Below are the densities of states near the Fermi level of 12 crystals of space group I4/mmm. We calculated them with MVS, using VASP. The calculations used structures already relaxed with a different method, r2SCAN. Bear in mind that the mean atomic mass is not a computed value. The formula fixes it.

| crystal | DOS within 0.2 eV of the Fermi level (states/eV per atom) | mean atomic mass (u) |
|---|---|---|
| ZrTi2N3 | 0.38 | 38 |
| V7Fe | 1.09 | 52 |
| V7Ni | 0.89 | 52 |
| V7Cu | 1.08 | 53 |
| V7Ru | 1.06 | 57 |
| V7Ir | 0.88 | 69 |
| Hf2NbC3 | 0.20 | 81 |
| V4Pd5 | 0.99 | 82 |
| Cu4Ag3 | 0.29 | 83 |
| Cu2AgPt | 0.24 | 108 |
| Cu2AgAu | 0.27 | 108 |
| Pb4Bi2O | 0.16 | 180 |

The highest density of states near the Fermi level belongs to V7Fe, with 1.09 states/eV per atom. The lowest density of states near the Fermi level belongs to Pb4Bi2O, with 0.16 states/eV per atom. On the whole, a crystal with a higher mean atomic mass has a lower density of states near the Fermi level. This is a tendency, not a law. Compare V7Ru and ZrTi2N3. V7Ru has the higher mean atomic mass, 57 u against 38 u. But its density of states near the Fermi level, 1.06 states/eV per atom, is higher than the 0.38 states/eV per atom of ZrTi2N3. For the 6 crystals that contain vanadium, the density of states near the Fermi level averages 1.00 states/eV per atom. For all the others it averages 0.26 states/eV per atom.